The effective electron mass and minimum direct gap of 9 crystals that contain hafnium follow, all computed in GPAW 26.7.0 with PBEsol. All structures were relaxed with PBE before these calculations.

\begin{tabular}{lrr}
\hline
crystal & electron mass (mₑ) & minimum direct gap (eV) \\
\hline
HfGeO4 (P-4m2) & 0.233 & 0.945 \\
HfCu4S4 (I-42m) & 0.320 & 1.379 \\
HfTiSi8C10 (Cm) & 0.371 & 0.942 \\
HfSiGe2N4O2 (P1) & 0.440 & 2.754 \\
BaCaHf2O6 (P4/mmm) & 0.480 & 3.807 \\
Ba3ZrHf2O9 (Cmmm) & 0.485 & 3.498 \\
BaSrHf2O6 (Imm2) & 0.548 & 3.785 \\
Hf2GeO6 (C2) & 0.632 & 4.463 \\
HfTiO4 (P2\_1/m) & 1.410 & 3.396 \\
\hline
\end{tabular}

The effective electron mass ranges from 0.233 mₑ for HfGeO4 to 1.410 mₑ for HfTiO4. Across the table, minimum direct gaps and effective electron masses mostly rise together. Compare BaCaHf2O6 with HfTiO4: the minimum direct gap of BaCaHf2O6 is larger at 3.807 eV (against 3.396 eV), but its effective electron mass of 0.480 mₑ is smaller than the 1.410 mₑ of HfTiO4.